**Computed band gap and density for crystals of three elements**

The table reports band gap and density for 9 crystals of three elements. These values were not measured but calculated, with r2SCAN+rVV10 in the unnamed code. The mean atomic mass is not a result of the calculations but follows directly from the chemical formula.

| crystal | mean atomic mass (u) | band gap (eV) | density (g/cm³) |
|---|---|---|---|
| ZrSiS4 (P2/m) | 41 | 0.00 | 3.3 |
| KNbO3 (P4mm) | 36 | 2.00 | 4.7 |
| SiGe2C3 (P3m1) | 35 | 1.71 | 5.1 |
| Zn3Sn5O8 (P4mm) | 57 | 1.29 | 5.8 |
| ZrNi2Si2 (I4/mmm) | 53 | 0.00 | 6.5 |
| NbNi2Si2 (I4/mmm) | 53 | 0.00 | 7.0 |
| SnPb3Te4 (Pm-3m) | 156 | 0.20 | 7.7 |
| Hf3SnO8 (I-42m) | 65 | 4.44 | 9.7 |
| Ta2CN (Cmc2_1) | 97 | 0.00 | 14.6 |

In most cases, the mean atomic mass is higher where the density is higher. One deviation is seen for SiGe2C3 compared with ZrSiS4: the density is higher for SiGe2C3 (5.1 g/cm³) than for ZrSiS4 (3.3 g/cm³), whereas the mean atomic mass of SiGe2C3 (35 u) is lower than that of ZrSiS4 (41 u). Despite heavier atoms, ZrSiS4 is the less dense of the two. The reason is the volume per atom, which is 20.72 Å³ for ZrSiS4 and only 11.33 Å³ for SiGe2C3. Values of the density range from 3.3 g/cm³ for ZrSiS4 to 14.6 g/cm³ for Ta2CN.